This section collects gap between filled and empty levels and maximum atomic spin moment for 12 point defects in crystals that contain sulfur. The values are results of HSEsol calculations carried out with VASP 6.6.1. Structural relaxation had been done separately, with PBEsol, prior to the calculations reported here.

<table>
<tr><th>crystal</th><th>crystal structure</th><th>defect</th><th>gap between filled and empty levels (eV)</th><th>max. spin moment of an atom (μB)</th></tr>
<tr><td>Sn2SeS3</td><td>Imm2</td><td>Fe-doped, cell of 24 atoms</td><td>0.923</td><td>2.44</td></tr>
<tr><td>Lu2MgS4</td><td>spinel</td><td>Au-doped, cell of 28 atoms</td><td>0.000</td><td>0.25</td></tr>
<tr><td>Li3BiS3</td><td>R3c</td><td>25% Pb</td><td>0.427</td><td>0.19</td></tr>
<tr><td>Ge2SeS</td><td>–</td><td>In-doped, sheet, cell of 32 atoms</td><td>0.154</td><td>0.26</td></tr>
<tr><td>Zn3Al2S6</td><td>R3</td><td>In-doped, cell of 33 atoms</td><td>0.483</td><td>0.29</td></tr>
<tr><td>CdZnS2</td><td>P3m1</td><td>11.1% Sb</td><td>0.000</td><td>0.02</td></tr>
<tr><td>FePS3</td><td>–</td><td>Fe vacancy, sheet, cell of 29 atoms</td><td>1.901</td><td>0.80</td></tr>
<tr><td>Mg3Zn3Se4S2</td><td>P-4m2</td><td>16.7% Fe</td><td>2.228</td><td>3.51</td></tr>
<tr><td>CdHgSeS</td><td>P3m1</td><td>Sb-doped, cell of 36 atoms</td><td>0.186</td><td>0.18</td></tr>
<tr><td>ZnIn2S4</td><td>I4_1/amd</td><td>Li-doped, cell of 28 atoms</td><td>0.000</td><td>0.09</td></tr>
<tr><td>In2SeS</td><td>–</td><td>11.1% Sb, sheet</td><td>0.115</td><td>0.26</td></tr>
<tr><td>Sb2S2IBr</td><td>–</td><td>25% Se, sheet</td><td>0.230</td><td>0.20</td></tr>
</table>

The maximum atomic spin moment and the gap between filled and empty levels tend to rise together: a larger maximum atomic spin moment usually comes with a larger gap between filled and empty levels. An exception is found in In2SeS with 11.1% Sb and Li3BiS3 with 25% Pb. The maximum atomic spin moment is 0.26 μB for In2SeS with 11.1% Sb and 0.19 μB for Li3BiS3 with 25% Pb, so In2SeS with 11.1% Sb has the larger maximum atomic spin moment, while its gap between filled and empty levels, 0.115 eV, is smaller than that of Li3BiS3 with 25% Pb, 0.427 eV. A further exception appears for Au-doped Lu2MgS4 and Sb-doped CdHgSeS. Here Au-doped Lu2MgS4 has a larger maximum atomic spin moment, 0.25 μB compared with 0.18 μB, but a gap between filled and empty levels that is smaller, 0.000 eV compared with 0.186 eV.